### Computed ionisation energy, electron affinity and minimum direct gap for films with (11-20) faces

Here are the ionisation energy, electron affinity and minimum direct gap of 6 films with (11-20) faces, as obtained from WC calculations with GPAW. All geometries come from an earlier relaxation with HSE06.

| crystal | crystal structure | film | ionisation energy (eV) | electron affinity (eV) | minimum direct gap (eV) |
|---|---|---|---|---|---|
| GaSiO3(11-20) | P-31m | 9.4 Å | 7.324 | 4.1 | 3.3 |
| GaBiTeO6(11-20) | P312 | 10.4 Å | 6.950 | 4.8 | 2.3 |
| CsIBr2(11-20) | R-3m | 6.4 Å | 6.211 | 4.1 | 2.2 |
| AlBPN(11-20) | P3m1 | 4.7 Å | 5.418 | 4.0 | 1.5 |
| MgSnPbSe3(11-20) | P3m1 | 4.1 Å | 5.091 | 3.3 | 2.0 |
| MgZn2P2(11-20) | P-3m1 | 9.8 Å | 4.621 | 4.0 | 0.7 |

There is a tendency for the ionisation energy to be higher where the minimum direct gap is larger. MgSnPbSe3(11-20) has a larger minimum direct gap than AlBPN(11-20) (2.0 eV vs. 1.5 eV), yet the ionisation energy of MgSnPbSe3(11-20) is lower: 5.091 eV vs. 5.418 eV. GaSiO3(11-20) has the highest ionisation energy in the table at 7.324 eV, and MgZn2P2(11-20) the lowest ionisation energy at 4.621 eV.